### Computed Fermi velocity and density of states at the Fermi level for crystals that contain silicon

For 6 crystals that contain silicon, the Fermi velocity and density of states at the Fermi level were computed with LAK using VASP, and the results are given in the table. For the relaxation of the structures, which was done first, PBE was used.

| crystal | structure | mean Fermi velocity (×10⁵ m/s) | DOS at the Fermi level (states/eV per atom) |
|---|---|---|---|
| TiVSi2 | Cmmm | 3.880 | 0.579 |
| ZrSiGeC | R3m | 4.007 | 0.263 |
| NbSiGeC | R3m | 5.021 | 0.454 |
| VMoSi2 | Cmmm | 5.315 | 0.685 |
| NbVSi2 | Cmmm | 5.400 | 0.588 |
| TaSiGeC | R3m | 6.378 | 0.321 |

Of the crystals listed, TaSiGeC has the highest Fermi velocity, at 6.378 ×10⁵ m/s, and TiVSi2 has the lowest, at 3.880 ×10⁵ m/s. A trend linking the density of states at the Fermi level to the Fermi velocity cannot be discerned among these values. TiVSi2 and NbVSi2 have nearly the same density of states at the Fermi level (0.579 states/eV per atom and 0.588 states/eV per atom), but their Fermi velocity differs clearly: 3.880 ×10⁵ m/s against 5.400 ×10⁵ m/s.